Poisson's ratio, longitudinal speed of sound and bulk modulus of crystals of three elements

For 14 crystals of three elements, the table gives the Poisson's ratio, longitudinal speed of sound and bulk modulus as obtained from PET-OMat-S calculations carried out with UPET 0.3.1.

```
crystal   structure  Poisson's ratio  longitudinal speed of sound (km/s)  bulk modulus (GPa)
TiAlO3          R3c             0.30                               8.600              192.08
TaV2N3        P-6m2             0.22                               8.271              338.16
NbCo6Mo       P-6m2             0.28                               6.256              222.83
Al2CoCu     Heusler             0.31                               6.194              144.97
FeCo3Ni          Cm             0.30                               5.565              170.17
Mn2FeNi        P2/m             0.16                               5.198              105.33
Li4BrCl3       C2/m             0.24                               4.652               28.81
NiPtW2         Pmmm             0.35                               4.591              256.91
Cu2NCl           C2             0.44                               4.347               80.93
LaMg2Ge2      P-3m1             0.30                               4.335               50.97
TiSn3S8        R-3m             0.22                               4.279               37.59
LiBiS2         R-3m             0.28                               3.710               43.37
GePb5C4        Imm2             0.24                               3.707               67.30
GaInSb2       P-4m2             0.27                               3.538               38.70
```

The highest bulk modulus in the table belongs to TaV2N3 (338.16 GPa), the lowest to Li4BrCl3 (28.81 GPa). As a rule, though not always, a crystal with a higher bulk modulus also has a higher longitudinal speed of sound. GePb5C4 and Li4BrCl3 show that the rule can fail. The bulk modulus is higher for GePb5C4 (67.30 GPa) than for Li4BrCl3 (28.81 GPa), whereas the longitudinal speed of sound is lower for GePb5C4 (3.707 km/s) than for Li4BrCl3 (4.652 km/s).